### Crystals that contain iridium, with calculated Young's modulus, mean nearest-neighbour distance and bulk modulus

CP2K 2026.2 was used to calculate the Young's modulus, mean nearest-neighbour distance and bulk modulus of 10 crystals that contain iridium with PBEsol, and the results were entered in the table.

| crystal | structure | Young's modulus (GPa) | mean nearest-neighbour distance (Å) | bulk modulus (GPa) |
|---|---|---|---|---|
| IrO2 | Pa-3 | 404.4 | 1.99 | 327.1 |
| NiIr | P4/mmm | 388.6 | 2.57 | 311.6 |
| TiCo2Ir | P4/mmm | 362.2 | 2.57 | 268.8 |
| HfNbIr2O8 | C2/m | 215.2 | 2.00 | 264.3 |
| Sr2TiIrO6 | I4/m | 230.8 | 2.10 | 191.9 |
| BaIrO3 | cubic perovskite | 182.3 | 2.18 | 179.5 |
| NiIrSi4 | P4/mmm | 149.4 | 2.37 | 178.3 |
| IrAs3 | Im-3 | 216.8 | 2.46 | 138.5 |
| IrSn2 | fluorite | 98.0 | 2.79 | 116.3 |
| IrBi3 | Im-3 | 106.4 | 2.75 | 79.8 |

Crystals with a higher Young's modulus tended to have a higher bulk modulus as well. The tendency did not hold for IrAs3 and BaIrO3. With a higher Young's modulus (216.8 GPa against 182.3 GPa), IrAs3 nevertheless had the lower bulk modulus of the two (138.5 GPa against 179.5 GPa). The Young's modulus ranged from 98.0 GPa for IrSn2 to 404.4 GPa for IrO2. For HfNbIr2O8 the Young's modulus came to 215.2 GPa and for IrAs3 to 216.8 GPa, almost the same, yet the bulk modulus was 264.3 GPa for HfNbIr2O8 and 138.5 GPa for IrAs3.